**Table: mean nearest-neighbour distance, minimum direct gap and density for crystals that contain mercury**

Below are 11 crystals that contain mercury with their mean nearest-neighbour distance, minimum direct gap and density. The values were calculated with r2SCAN+rVV10, using the unnamed plane-wave code.

\begin{tabular}{lrrr}
\hline
crystal & mean nearest-neighbour distance (Å) & minimum direct gap (eV) & density (g/cm³) \\
\hline
HgSO4 (F-43m) & 1.5868 & 2.5 & 3.31 \\
HgPbSe2 (P3m1) & 2.7241 & 0.9 & 7.01 \\
Cd4HgS5 (Imm2) & 2.5336 & 1.1 & 5.35 \\
ZnHgI4 (P-4m2) & 2.7223 & 2.0 & 5.65 \\
HgSO4 (Pmn2\_1) & 1.6107 & 2.5 & 6.53 \\
Zn2HgTe3 (P1) & 2.6688 & 0.7 & 7.26 \\
Cd3Hg2Te5 (R3m) & 2.8218 & 0.3 & 6.59 \\
HgPbS2 (I4/mcm) & 2.7380 & 0.4 & 8.68 \\
MgHgI4 (P-4m2) & 2.7805 & 2.1 & 5.05 \\
Zn2HgS3 (P1) & 2.3546 & 1.4 & 6.13 \\
Be3HgO4 (I-42m) & 1.7468 & 2.3 & 6.79 \\
\hline
\end{tabular}

On the whole, the mean nearest-neighbour distance is smaller where the minimum direct gap is larger. MgHgI4 and Zn2HgTe3 go against this. The minimum direct gap of MgHgI4 is larger (2.1 eV against 0.7 eV), but its mean nearest-neighbour distance is larger (2.7805 Å against 2.6688 Å). Split the table by whether the crystals contain oxygen: the 3 that do average 2.4 eV in minimum direct gap, the others 1.1 eV.